The table lists 12 crystals of space group I4mm that contain silicon. For each, it gives the density, density of states near the Fermi level, formation energy and mean nearest-neighbour distance. The values were calculated with PBE in Quantum ESPRESSO.

| crystal | density (g/cm³) | DOS within 0.2 eV of the Fermi level (states/eV per atom) | formation energy (eV/atom) | mean nearest-neighbour distance (Å) |
|---|---|---|---|---|
| PdWSi | 12.2 | 0.924 | 0.00 | 2.5656 |
| WSiGe | 10.8 | 0.177 | -0.10 | 2.6469 |
| NiRuSi3 | 6.4 | 0.616 | -0.24 | 2.3820 |
| CoNiMoSi6 | 5.0 | 0.342 | -0.28 | 2.3415 |
| VW2Si5Ge | 8.5 | 0.282 | -0.31 | 2.5966 |
| VCoNiSi6 | 4.5 | 0.319 | -0.31 | 2.3415 |
| TaNbWSi6 | 8.0 | 0.234 | -0.40 | 2.6553 |
| Pd4SiGe3 | 8.9 | 0.259 | -0.41 | 2.5603 |
| NbWMoSi6 | 7.1 | 0.220 | -0.43 | 2.6344 |
| CoNiIrSi6 | 6.3 | 0.277 | -0.45 | 2.3535 |
| ZrIrSi3 | 7.5 | 0.413 | -0.53 | 2.4481 |
| LaIrSi3 | 7.5 | 0.330 | -0.85 | 2.5505 |

The highest density belonged to PdWSi. It came to 12.2 g/cm³. The lowest belonged to VCoNiSi6, at 4.5 g/cm³. A larger mean nearest-neighbour distance generally went with a higher density. This was a tendency, not a strict rule. TaNbWSi6 went against this. Its mean nearest-neighbour distance was larger than that of PdWSi (2.6553 Å against 2.5656 Å). Yet its density was lower: 8.0 g/cm³ against 12.2 g/cm³. WSiGe and NbWMoSi6 had nearly the same mean nearest-neighbour distance, 2.6469 Å and 2.6344 Å. Their density differed clearly: 10.8 g/cm³ against 7.1 g/cm³. The 3 crystals that contain cobalt had a mean density of 5.3 g/cm³. The others averaged 8.5 g/cm³.